This table reports calculated volume per atom and band gap for 11 crystals that contain gallium. All values come from PBE+D3(BJ) calculations performed in GPAW 26.7.0. The band gaps obtained with PBE+D3(BJ) are, as a rule, smaller than measured band gaps.

| crystal | structure | volume per atom (Å³) | band gap (eV) |
|---|---|---|---|
| GaIn2Sb3 | P3m1 | 32.8 | 0.0 |
| Ga3Sb2As | Imm2 | 26.8 | 0.0 |
| GaIn3As3P | Pmm2 | 26.3 | 0.0 |
| GaInAs2 | P-4m2 | 25.7 | 0.0 |
| Ga2TeS | P-6m2 | 25.6 | 0.0 |
| GaSbTeSe2 | R3m | 25.0 | 0.0 |
| GaIn2SeS3 | P3m1 | 24.6 | 0.0 |
| AlGaSbP | P3m1 | 24.3 | 0.3 |
| AlGa4InAs6 | C222 | 23.9 | 0.5 |
| GaCuBr2Cl2 | Cm | 23.0 | 0.6 |
| Ga2AsP | Pmn2_1 | 21.9 | 1.0 |

On the whole, a larger volume per atom is accompanied by a smaller band gap. The largest volume per atom in the table belongs to GaIn2Sb3, with 32.8 Å³. At the other end of the range lies Ga2AsP, with 21.9 Å³. Of the crystals in the table, 4 contain antimony. Their volume per atom averages 27.2 Å³, against 24.4 Å³ for the others.